# Films that contain nitrogen compared by ionisation energy and band gap

The table lists the ionisation energy and band gap of 19 films that contain nitrogen, calculated with SCAN in VASP. The crystal structures had been relaxed with PBE before these calculations.

| crystal | crystal structure | film | ionisation energy (eV) | band gap (eV) |
|---|---|---|---|---|
| Si2N2O(110) | Cmc2_1 | 18.9 Å | 6.99 | 4.2 |
| BN(11-20) | wurtzite | 10.2 Å | 6.98 | 4.5 |
| Si3N4(0001) | P6_3/m | 5.9 Å | 6.43 | 2.6 |
| Ge3N4(0001) | P6_3/m | 7.8 Å | 6.21 | 0.9 |
| AlN(11-20) | wurtzite | 6.3 Å | 6.09 | 3.2 |
| GaN(10-10) | wurtzite | 11.2 Å | 5.93 | 1.7 |
| AlGa2P2N(010) | – | 7 Å, P at the surface | 5.79 | 2.0 |
| AlGa2AsPN(010) | – | 7 Å, As at the surface | 5.68 | 2.0 |
| AlB2N3(100) | I-4m2 | 8.2 Å | 5.67 | 1.9 |
| InN(11-20) | – | 7 Å, In at the surface | 5.57 | 0.7 |
| ZnCdBrN(11-20) | R3m | 6.9 Å | 5.43 | 0.7 |
| Al2PN(11-20) | P3m1 | 8.7 Å | 5.29 | 1.5 |
| GeSnN2(010) | Ima2 | 11.7 Å | 4.63 | 0.8 |
| ScGaN2(11-20) | P3m1 | 10.2 Å | 4.53 | 2.2 |
| ScAlN2(11-20) | P3m1 | 10.0 Å | 4.42 | 2.6 |
| Sc3InN4(010) | P2_1/m | 4.9 Å | 3.81 | 0.6 |
| YAl3N4(100) | C2/m | 19.8 Å | 3.74 | 1.4 |
| Sc3AlN4(11-20) | R-3m | 4.7 Å | 3.52 | 0.3 |
| YN(110) | rock salt | 8.7 Å | 2.69 | 0.2 |

There is a tendency for the band gap to be larger in crystals whose ionisation energy is higher. The trend is broken by Ge3N4(0001) and ScAlN2(11-20). With 6.21 eV, Ge3N4(0001) has a higher ionisation energy than ScAlN2(11-20) with 4.42 eV, but the band gap of Ge3N4(0001) (0.9 eV) is smaller than that of ScAlN2(11-20) (2.6 eV). For Ge3N4(0001) and AlN(11-20), the ionisation energy is nearly the same (6.21 eV, 6.09 eV), whereas the band gap is 0.9 eV for Ge3N4(0001) and 3.2 eV for AlN(11-20).